**Band gaps of crystals of four elements**

Calculated values of band gaps are reported here for 9 crystals of four elements. They were obtained with GPAW at the PBEsol level. The structures employed here were taken from earlier relaxations performed with rev-vdW-DF2. Unlike the other columns, the mean atomic mass is obtained from the formula alone and not from the calculations.

<table>
<tr><th>crystal</th><th>structure</th><th>mean atomic mass (u)</th><th>band gap (eV)</th></tr>
<tr><td>ScGeSb3Te7</td><td>P3m1</td><td>114.67</td><td>0.39</td></tr>
<tr><td>Cr2ReMoO12</td><td>Pm</td><td>36.13</td><td>0.00</td></tr>
<tr><td>TiWTeSe3</td><td>P3m1</td><td>99.37</td><td>0.00</td></tr>
<tr><td>ZrSn3Se4S4</td><td>P3m1</td><td>74.29</td><td>0.17</td></tr>
<tr><td>CdGeSn2O4</td><td>Cm</td><td>60.81</td><td>0.85</td></tr>
<tr><td>Ta3WTe2Se6</td><td>P3m1</td><td>121.31</td><td>0.00</td></tr>
<tr><td>Ta2Si4GeC5</td><td>P3m1</td><td>50.58</td><td>0.00</td></tr>
<tr><td>Pt2SnSe3S3</td><td>P3m1</td><td>93.55</td><td>0.18</td></tr>
<tr><td>Ge2BiSbSe5</td><td>P3m1</td><td>96.76</td><td>0.15</td></tr>
</table>

The data do not reveal any clear connection between the mean atomic mass and the band gap. Averaged over the 3 crystals that contain tin, the band gap is 0.40 eV. For the other crystals the average is 0.09 eV.